The density and volume per atom of crystals of space group P3m1 from calculation

The table lists the calculated density and volume per atom of 13 crystals of space group P3m1, obtained with LDA in VASP. The column of mean atomic mass comes from the formula, not from the calculations.

| crystal | density (g/cm³) | volume per atom (Å³) | mean atomic mass (u) |
|---|---|---|---|
| ZrTiN2 | 6.7 | 10.37 | 42 |
| Si3GeSnC3 | 4.7 | 13.71 | 39 |
| Cd6SeS5 | 5.1 | 24.58 | 76 |
| Mg4ZnHgAs4 | 5.5 | 20.05 | 66 |
| Ti2VCu3 | 7.3 | 12.74 | 56 |
| Zn2CdSe3 | 5.7 | 23.48 | 80 |
| CuPt | 16.3 | 13.15 | 129 |
| InNiCu | 9.8 | 13.38 | 79 |
| PtRh2Ru3 | 14.4 | 13.49 | 117 |
| Mo2Se3S | 6.8 | 18.84 | 77 |
| MnFeCo | 9.6 | 9.75 | 57 |
| Al2SbP3 | 3.2 | 22.91 | 45 |
| SrGaSnH | 5.6 | 20.58 | 69 |

The volume per atom is largest for Cd6SeS5 (24.58 Å³) and smallest for MnFeCo (9.75 Å³). A higher density mostly goes with a smaller volume per atom. Against this tendency, Zn2CdSe3 has a higher density than Si3GeSnC3 (5.7 g/cm³ and 4.7 g/cm³) and still a larger volume per atom (23.48 Å³ and 13.71 Å³). The higher density of Zn2CdSe3 relative to Si3GeSnC3, despite a larger volume per atom, follows from its heavier atoms: the mean atomic mass is 80 u for Zn2CdSe3 and 39 u for Si3GeSnC3.

LDA tends to give slightly smaller volumes than measured, and correspondingly slightly high densities.